Listed below are the calculated effective electron mass and density of 11 crystals of three elements. The calculations were done with PBE in VASP 6.6.1.

```
crystal          structure  electron mass (mₑ)  density (g/cm³)
LuYO3     cubic perovskite                0.58              7.1
Cs5RbCl6              P2/m                0.37              3.7
Mg5Zn3S8               R3m                0.40              3.4
Ga3InP4               P3m1                0.16              4.2
SiGeO4                  P2                0.52              3.3
Mg3SeS2              P-3m1                0.32              3.2
Mg3CdO4               P3m1                0.33              3.9
TaCu3Te4             P-43m                1.00              6.7
Si2TeS3                 C2                0.53              2.9
LiTlBr2             P4/mmm                0.37              5.6
In2TeSe             Pmn2_1                0.19              5.7
```

The density is highest for LuYO3 (7.1 g/cm³) and lowest for Si2TeS3 (2.9 g/cm³). We find no clear connection between the effective electron mass and the density for these crystals. Averaged over the 3 crystals that contain sulfur, the density is 3.2 g/cm³. For the others, the mean is 5.0 g/cm³.